## Calculated mean nearest-neighbour distance, minimum direct gap and electron affinity for films that contain rubidium

Below you find the mean nearest-neighbour distance, minimum direct gap and electron affinity of 11 films that contain rubidium. None of these values were measured. They were calculated with PBEsol in VASP.

```json
[
  {"crystal": "Rb2SiF6(110)", "crystal structure": "Fm-3m", "film": "5.9 Å", "mean nearest-neighbour distance (Å)": 1.9588, "minimum direct gap (eV)": 6.686, "electron affinity (eV)": 1.351},
  {"crystal": "RbK2Cl3(110)", "crystal structure": "I4/mmm", "film": "12.7 Å", "mean nearest-neighbour distance (Å)": 3.1256, "minimum direct gap (eV)": 4.907, "electron affinity (eV)": 1.231},
  {"crystal": "Rb2NiF6(110)", "crystal structure": "Fm-3m", "film": "11.9 Å", "mean nearest-neighbour distance (Å)": 2.0337, "minimum direct gap (eV)": 1.431, "electron affinity (eV)": 6.279},
  {"crystal": "RbAsC2N2(100)", "crystal structure": "–", "film": "9 Å, As at the surface", "mean nearest-neighbour distance (Å)": 1.5814, "minimum direct gap (eV)": 2.336, "electron affinity (eV)": 2.401},
  {"crystal": "RbKS3(100)", "crystal structure": "Cmc2_1", "film": "7.4 Å", "mean nearest-neighbour distance (Å)": 2.5034, "minimum direct gap (eV)": 1.656, "electron affinity (eV)": 2.903},
  {"crystal": "Cs2RbKS6(010)", "crystal structure": "Cm", "film": "7.6 Å", "mean nearest-neighbour distance (Å)": 2.5371, "minimum direct gap (eV)": 1.669, "electron affinity (eV)": 2.712},
  {"crystal": "RbKCl2(110)", "crystal structure": "–", "film": "9 Å, Rb at the surface", "mean nearest-neighbour distance (Å)": 3.0920, "minimum direct gap (eV)": 4.402, "electron affinity (eV)": 1.234},
  {"crystal": "RbBr(110)", "crystal structure": "rock salt", "film": "4.8 Å", "mean nearest-neighbour distance (Å)": 3.2540, "minimum direct gap (eV)": 4.134, "electron affinity (eV)": 1.585},
  {"crystal": "RbSO2F(001)", "crystal structure": "P2_1/m", "film": "13.6 Å", "mean nearest-neighbour distance (Å)": 1.8289, "minimum direct gap (eV)": 4.052, "electron affinity (eV)": 2.261},
  {"crystal": "RbCl(001)", "crystal structure": "rock salt", "film": "16.3 Å", "mean nearest-neighbour distance (Å)": 3.2521, "minimum direct gap (eV)": 4.795, "electron affinity (eV)": 1.256},
  {"crystal": "Rb2KF3(001)", "crystal structure": "–", "film": "8 Å, Rb at the surface", "mean nearest-neighbour distance (Å)": 2.6791, "minimum direct gap (eV)": 4.962, "electron affinity (eV)": 0.680}
]
```

There is a tendency in the table. Crystals with a larger minimum direct gap generally show a smaller electron affinity. It holds for most crystals, but not necessarily for all. The trend has exceptions, and Rb2SiF6(110) and RbK2Cl3(110) are one example. Rb2SiF6(110) has a larger minimum direct gap than RbK2Cl3(110) (6.686 eV versus 4.907 eV). Still, the electron affinity of Rb2SiF6(110) is larger (1.351 eV versus 1.231 eV).